Crystals of space group P-6m2: computed minimum direct gap and formation energy

This table lists the minimum direct gap and formation energy of 11 crystals of space group P-6m2. All values were calculated with rVV10 in the unnamed code.

| crystal | minimum direct gap (eV) | formation energy (eV/atom) |
|---|---|---|
| WMo3Te8 | 0.857 | -0.13 |
| ZnSnTe2 | 0.583 | -0.15 |
| Ga2BrN | 0.683 | -0.28 |
| ZnSnSe2 | 0.355 | -0.38 |
| AlBPN | 0.832 | -0.54 |
| WMo3Se8 | 1.200 | -0.56 |
| ScPbPCl2 | 0.859 | -0.85 |
| MgCdS2 | 0.904 | -0.89 |
| W3MoS8 | 1.360 | -0.92 |
| WMoS4 | 1.398 | -0.93 |
| W3MoO8 | 1.107 | -2.02 |

The minimum direct gap and the formation energy mostly move in opposite directions here. Where the minimum direct gap is larger, the formation energy is usually lower. WMo3Te8 and ZnSnSe2 break the pattern. WMo3Te8 has the larger minimum direct gap, at 0.857 eV against 0.355 eV. Its formation energy, -0.13 eV/atom, is higher than the -0.38 eV/atom of ZnSnSe2. Among the crystals that contain molybdenum, 5 in all, the mean minimum direct gap is 1.184 eV. Among the others it is 0.703 eV.